Point defects in crystals that contain germanium: maximum gap near the Fermi level and maximum atomic spin moment

Below are maximum gap near the Fermi level and maximum atomic spin moment of 7 point defects in crystals that contain germanium. All values were calculated with AM05 in VASP. Before these runs, each structure was relaxed with PBE.

```
crystal,crystal structure,defect,max. gap near the Fermi level (eV),max. spin moment of an atom (μB)
Si5GeN8,Pm,"Si vacancy (site 5 of 5), cell of 27 atoms",3.218,0.64
Mg2TiGeO6,R3,"F interstitial, cell of 41 atoms",2.987,0.17
SiGe5N8,Pm,"C-doped, cell of 28 atoms",1.538,0.37
Si3GeSn2N8,Pm,"Sn vacancy (site 2 of 2), cell of 27 atoms",1.016,0.57
Ge3N4,I-43d,"C-doped, cell of 28 atoms",0.599,0.36
Ti2Pt2SiGe,R3m,"V-doped, −0.8% biaxial strain in the (0001) plane, cell of 24 atoms",0.558,1.07
HfGeO4,Cmmm,12.5% N,0.267,0.50
```

Maximum gap near the Fermi level and maximum atomic spin moment are not clearly related here. The Si vacancy in Si5GeN8 has the largest maximum gap near the Fermi level at 3.218 eV. HfGeO4 with 12.5% N has the smallest maximum gap near the Fermi level at 0.267 eV.